# Work function and net spin moment per atom in a set of films with (110) faces

Using SIESTA with LDA, the work function and net spin moment per atom of 9 films with (110) faces were calculated, and they are listed in the following table. The calculations used crystal structures that had been relaxed beforehand with PBEsol.

```json
[
  {"crystal": "TiMnGa2(110)", "crystal structure": "Pmmm", "film": "6.6 Å", "work function (eV)": 4.5, "net moment per atom (μB)": 0.6},
  {"crystal": "MnAlNi2(110)", "crystal structure": "Heusler", "film": "4.0 Å", "work function (eV)": 4.6, "net moment per atom (μB)": 1.1},
  {"crystal": "Fe(110)", "crystal structure": "bcc", "film": "13.8 Å", "work function (eV)": 4.9, "net moment per atom (μB)": 2.2},
  {"crystal": "MnZn2Au(110)", "crystal structure": "P4/mmm", "film": "7.8 Å", "work function (eV)": 4.6, "net moment per atom (μB)": 0.8},
  {"crystal": "MnAu4(110)", "crystal structure": "I4/m", "film": "9.1 Å", "work function (eV)": 5.0, "net moment per atom (μB)": 0.8},
  {"crystal": "MnFeNiPd(110)", "crystal structure": "Pmm2", "film": "8.5 Å", "work function (eV)": 4.7, "net moment per atom (μB)": 1.9},
  {"crystal": "TiCo2Sn(110)", "crystal structure": "Heusler", "film": "6.4 Å", "work function (eV)": 4.3, "net moment per atom (μB)": 0.0},
  {"crystal": "MnRh2Sn(110)", "crystal structure": "Heusler", "film": "4.4 Å", "work function (eV)": 4.7, "net moment per atom (μB)": 1.1},
  {"crystal": "Ni(110)", "crystal structure": "fcc", "film": "3.7 Å", "work function (eV)": 4.4, "net moment per atom (μB)": 0.7}
]
```

The net spin moment per atom and the work function tend to rise together: a larger net spin moment per atom usually goes with a larger work function. MnFeNiPd(110) and MnAu4(110) break the pattern. The net spin moment per atom is 1.9 μB for MnFeNiPd(110) and 0.8 μB for MnAu4(110), yet the work function of MnFeNiPd(110), 4.7 eV, is smaller than the 5.0 eV of MnAu4(110). Fe(110) has the largest net spin moment per atom in the table, 2.2 μB, and TiCo2Sn(110) has the smallest, 0.0 μB.